Calculations with PBEsol in Quantum ESPRESSO 7.5 gave the minimum direct gaps of 12 crystals that contain gallium, which the table reports. All calculations start from structures relaxed earlier with PBE. The calculations do not determine the mean atomic mass, which the formula gives.

```json
[
  {"crystal": "GaInCdO4 (R3m)", "mean atomic mass (u)": 51.56, "minimum direct gap (eV)": 0.517},
  {"crystal": "GaP (zinc blende)", "mean atomic mass (u)": 50.35, "minimum direct gap (eV)": 1.505},
  {"crystal": "Al2GaSb2As (Pm)", "mean atomic mass (u)": 73.69, "minimum direct gap (eV)": 0.333},
  {"crystal": "Sc3Al4GaN8 (R-3m)", "mean atomic mass (u)": 26.54, "minimum direct gap (eV)": 1.278},
  {"crystal": "NbGaSn2O6 (P4/mmm)", "mean atomic mass (u)": 49.60, "minimum direct gap (eV)": 0.898},
  {"crystal": "Al2GaInP4 (P-4m2)", "mean atomic mass (u)": 45.30, "minimum direct gap (eV)": 1.548},
  {"crystal": "GaIn2P3 (P3m1)", "mean atomic mass (u)": 65.38, "minimum direct gap (eV)": 0.355},
  {"crystal": "BaGaAgF6 (P312)", "mean atomic mass (u)": 47.66, "minimum direct gap (eV)": 2.639},
  {"crystal": "Al2GaSb3 (P3m1)", "mean atomic mass (u)": 81.49, "minimum direct gap (eV)": 0.313},
  {"crystal": "Ga6Se7 (P2_1/m)", "mean atomic mass (u)": 74.70, "minimum direct gap (eV)": 0.712},
  {"crystal": "Ga2InN3 (P-3m1)", "mean atomic mass (u)": 49.38, "minimum direct gap (eV)": 1.062},
  {"crystal": "AlGaIn2O6 (P-6m2)", "mean atomic mass (u)": 42.23, "minimum direct gap (eV)": 1.861}
]
```

The minimum direct gap and the mean atomic mass tend to move in opposite directions: where the minimum direct gap is larger, the mean atomic mass is mostly lower. The tendency does not hold for BaGaAgF6 compared with Sc3Al4GaN8. Although the minimum direct gap of BaGaAgF6 is larger, at 2.639 eV against 1.278 eV, its mean atomic mass of 47.66 u is higher than the 26.54 u of Sc3Al4GaN8. The minimum direct gap is largest for BaGaAgF6, at 2.639 eV, and smallest for Al2GaSb3, at 0.313 eV.